### Crystals of three elements and their calculated Poisson's ratio and volume per atom

Calculations with PBE in CP2K supply the Poisson's ratio and volume per atom of 8 crystals of three elements, and these values make up the table below.

```
crystal   structure  Poisson's ratio  volume per atom (Å³)
Ge2Se3S          C2           0.2221                  28.5
Ga2AsP          R3m           0.2235                  22.5
SrLi2Si2     I4/mmm           0.1715                  21.2
LiAsSe2        R-3m           0.2246                  21.0
PdPtSe2       P-3m1           0.4580                  19.2
Al3CuPt        P3m1           0.2628                  15.8
TiTaRu2     Heusler           0.3528                  15.3
AlAuO2         R-3m           0.3142                  11.3
```

Of the crystals in the table, PdPtSe2 has the highest Poisson's ratio, at 0.4580, and SrLi2Si2 the lowest, at 0.1715. A general tendency may be observed here: the higher the Poisson's ratio, the smaller, as a rule, the volume per atom. One exception is PdPtSe2. Its Poisson's ratio of 0.4580 exceeds the 0.3142 of AlAuO2, while its volume per atom, at 19.2 Å³, is larger than that of AlAuO2, at 11.3 Å³.

With PBE, calculated volumes generally exceed measured ones by a small amount, so that densities come out slightly too low.